## Fermi velocity and density of states near the Fermi level in a set of crystals of two elements

The table below lists the Fermi velocity and density of states near the Fermi level of 11 crystals of two elements, all calculated with LDA in FLEUR MaX-R8.1. The crystal structures were relaxed beforehand with r2SCAN.

| crystal | structure | mean Fermi velocity (×10⁵ m/s) | DOS within 0.2 eV of the Fermi level (states/eV per atom) |
|---|---|---|---|
| TaV | P-3m1 | 2.292 | 1.58 |
| BaGa2 | P6/mmm | 3.076 | 0.66 |
| TiAl | Cmcm | 3.201 | 0.79 |
| FeCo | CsCl type | 3.222 | 0.95 |
| NiIr2 | Immm | 3.654 | 1.13 |
| YGe | Cmcm | 4.432 | 0.52 |
| NbS | NiAs type | 5.069 | 0.69 |
| TaGe2 | I4/mmm | 7.764 | 0.28 |
| Rh2P | antifluorite | 8.615 | 0.32 |
| SiC | WC type | 10.819 | 0.28 |
| MgGa3 | Cu3Au type | 12.851 | 0.35 |

The highest Fermi velocity in the table belongs to MgGa3, at 12.851 ×10⁵ m/s, and the lowest to TaV, at 2.292 ×10⁵ m/s. The density of states near the Fermi level and the Fermi velocity tend to run against each other. Where the density of states near the Fermi level is higher, the Fermi velocity is mostly lower. NiIr2 does not fit this tendency: its density of states near the Fermi level is higher than that of BaGa2 (1.13 states/eV per atom against 0.66 states/eV per atom), yet its Fermi velocity is higher (3.654 ×10⁵ m/s against 3.076 ×10⁵ m/s).